Calculated band gap and volume per atom for crystals that contain sulfur

For 9 crystals that contain sulfur, we calculated the band gap and volume per atom with PBEsol in GPAW, and the results are collected below.

| crystal | structure | band gap (eV) | volume per atom (Å³) |
|---|---|---|---|
| Rb2S | P6_3/mmc | 2.04 | 31.73 |
| Mg3Se2S | P3m1 | 2.56 | 24.90 |
| Hf4Si4TeS3 | I4mm | 0.00 | 17.83 |
| Cd4SeS3 | Cm | 0.84 | 25.43 |
| YVSi2S2 | P4mm | 0.00 | 16.20 |
| KBiS2 | P4/mmm | 0.00 | 24.88 |
| Ga2Cu2SeS3 | I4/mmm | 0.00 | 16.12 |
| Cd2SeS | P4/mmm | 0.00 | 20.92 |
| Zn8SeS6O | F-43m | 0.56 | 18.57 |

- In this set, Ga2Cu2SeS3 has the smallest volume per atom, at 16.12 Å³, and Rb2S the largest volume per atom, at 31.73 Å³.
- There is a general tendency here: where the band gap is larger, the volume per atom is usually larger as well.
- One exception is Zn8SeS6O against KBiS2: Zn8SeS6O has the larger band gap (0.56 eV against 0.00 eV), yet its volume per atom is smaller, at 18.57 Å³ compared with 24.88 Å³.